**Heat capacity at 300 K, shear modulus, Grüneisen parameter and Poisson's ratio of crystals that contain aluminium**

Calculations with PET-OMAD-S in UPET gave the heat capacity at 300 K, shear modulus, Grüneisen parameter and Poisson's ratio of 17 crystals that contain aluminium shown in the table.

```
crystal           structure  isobaric heat capacity at 300 K (J/(K·mol of atoms))  shear modulus (GPa)  Grüneisen parameter at 300 K  Poisson's ratio
AlGaIn2Sb4            P-42m                                                 23.79                   23                         0.019            0.275
AlGaIn2As4            P-42m                                                 23.38                   29                         0.454            0.290
AlGaInAs3              Imm2                                                 23.18                   30                         0.487            0.287
AlGa2InAs4            P-4m2                                                 23.27                   32                         0.595            0.281
YAl               CsCl type                                                 23.74                   36                         1.448            0.251
Al2Au          antifluorite                                                 23.26                   36                         1.677            0.340
Ba3Al3Si2GeH3            R3                                                 18.97                   37                         1.255            0.198
Al2GaAs2P              P3m1                                                 22.15                   38                         0.505            0.272
Al4Ni3Rh              Im-3m                                                 22.95                   48                         2.079            0.367
Al2BAsP2              I-4m2                                                 20.09                   48                         0.607            0.284
Sc2Al5Rh             I4/mmm                                                 23.00                   70                         1.682            0.223
NbAlO4                 P2/c                                                 17.90                   82                         1.090            0.324
AlCuRh2              P4/mmm                                                 23.35                   82                         2.123            0.320
Al8RuOs3               Immm                                                 21.92                  115                         1.686            0.237
Sc2AlN3               P-3m1                                                 18.54                  148                         1.652            0.226
AlBN2                    Cm                                                 13.09                  165                         1.032            0.234
AlB5N6                 P31m                                                 10.16                  267                         0.791            0.180
```

The data show a general tendency for heat capacity at 300 K to fall as shear modulus rises. AlCuRh2 and Ba3Al3Si2GeH3 do not follow this tendency. The shear modulus of AlCuRh2 is higher (82 GPa vs. 37 GPa), yet its heat capacity at 300 K is higher than that of Ba3Al3Si2GeH3 (23.35 J/(K·mol of atoms) vs. 18.97 J/(K·mol of atoms)). The 3 crystals that contain nitrogen have a mean shear modulus of 193 GPa. For the others, the mean is 50 GPa.